Minimum direct gap, ionisation energy and electron affinity for films with (0001) faces

Each of the 10 films with (0001) faces below appears with its minimum direct gap, ionisation energy and electron affinity, computed with r2SCAN in VASP 6.6.1.

```
crystal         crystal structure                               film  minimum direct gap (eV)  ionisation energy (eV)  electron affinity (eV)
Si2Ge2Cl(0001)                  –  13 Å, H-capped, Cl at the surface                     0.94                     6.1                   5.383
Bi(0001)                     R-3m                              3.9 Å                     0.72                     4.8                   4.103
SiSn(0001)                  P-6m2                   20.9 Å, H-capped                     0.46                     4.4                   3.983
Ge(0001)                 P6_3/mmc                    6.6 Å, H-capped                     0.82                     4.6                   3.770
BaMo3Te3(0001)             P6_3/m                              4.6 Å                     1.15                     4.8                   3.671
Ga2O3(0001)                  R-3c                             11.2 Å                     3.48                     7.0                   3.524
SiGe(0001)                  P-6m2                    6.4 Å, H-capped                     1.54                     4.7                   3.436
GaP(0001)                    R-3m                              6.4 Å                     2.32                     5.0                   2.854
Y2O3(0001)                  P-3m1                             17.4 Å                     4.84                     6.6                   1.746
C(0001)                  P6_3/mmc                   12.4 Å, H-capped                     2.97                     3.4                   0.417
```

At 5.383 eV, the electron affinity of Si2Ge2Cl(0001) is the largest in the table, while C(0001) has the smallest, 0.417 eV. Where the minimum direct gap is larger, the electron affinity is in most cases smaller. Compared with SiSn(0001), Si2Ge2Cl(0001) has the larger minimum direct gap (0.94 eV against 0.46 eV), but its electron affinity, 5.383 eV, is larger than the 3.983 eV of SiSn(0001). An exception of the same kind is Ga2O3(0001) compared with GaP(0001). Here Ga2O3(0001) has the larger minimum direct gap (3.48 eV against 2.32 eV for GaP(0001)), and its electron affinity is nevertheless larger (3.524 eV against 2.854 eV). A mean electron affinity of 4.267 eV holds for the 3 crystals that contain silicon, against 2.869 eV for all others.